### Band gap and shear modulus of crystals that contain indium: calculated values

Calculations were carried out with the unnamed code at the r2SCAN level for 10 crystals that contain indium. The band gap and shear modulus obtained are listed below.

```
crystal           band gap (eV)  shear modulus (GPa)
In2ICl (P4/mmm)            1.04                    5
InS (rock salt)            0.00                   12
InAuTe2 (I-42d)            0.00                   16
AlInBi2 (Amm2)             0.00                   23
AlInCu2Se4 (I-4)           0.69                   27
GaIn3As2P2 (R3m)           0.46                   35
GaInAsP (P-4m2)            0.86                   40
YSc2InO6 (R3)              4.55                   73
ScAl2InN4 (Pmmm)           2.52                  155
Al3InN4 (Pm-3m)            2.73                  177
```

A higher shear modulus is, in most cases, accompanied by a larger band gap. Not every pair fits. For AlInBi2 the shear modulus is 23 GPa and the band gap is 0.00 eV. For In2ICl they are 5 GPa and 1.04 eV. The band gap of AlInBi2 is smaller, although its shear modulus is higher.